The table lists the minimum direct gap and effective electron mass of 10 crystals of four elements, calculated with r2SCAN in GPAW 26.7.0. Before the present calculations, each structure was relaxed with PBEsol. No calculation is needed for the mean atomic mass, which is fixed by the formula.

| crystal | minimum direct gap (eV) | mean atomic mass (u) | electron mass (mₑ) |
|---|---|---|---|
| Cs2NaAlCl6 (Fm-3m) | 4.936 | 52.85 | 0.454 |
| ScAl2GaN4 (I-4) | 3.930 | 28.08 | 0.807 |
| CsLiTa2O6 (R3m) | 3.163 | 59.77 | 0.728 |
| BaCaTi2O6 (Imm2) | 2.739 | 36.91 | 0.923 |
| CaAgTeF (P4/nmm) | 1.956 | 73.64 | 0.271 |
| ScInCu2O4 (C2/m) | 1.591 | 43.86 | 0.532 |
| AlAgAs2P2 (C2) | 1.458 | 57.77 | 0.253 |
| Pb4TeSeS2 (P3m1) | 1.314 | 137.44 | 0.237 |
| AlGaIn2S6 (P-6m2) | 0.846 | 51.87 | 0.158 |
| Na2Zn2SiSe (P4mm) | 0.796 | 47.30 | 0.145 |

The largest and smallest values of minimum direct gap are found for Cs2NaAlCl6 (4.936 eV) and Na2Zn2SiSe (0.796 eV) respectively. Crystals with a larger minimum direct gap tend to have a larger effective electron mass as well, though not without exception. One exception is Cs2NaAlCl6 compared with BaCaTi2O6. Its minimum direct gap of 4.936 eV exceeds the 2.739 eV of BaCaTi2O6, while its effective electron mass of 0.454 mₑ is smaller than the 0.923 mₑ of BaCaTi2O6.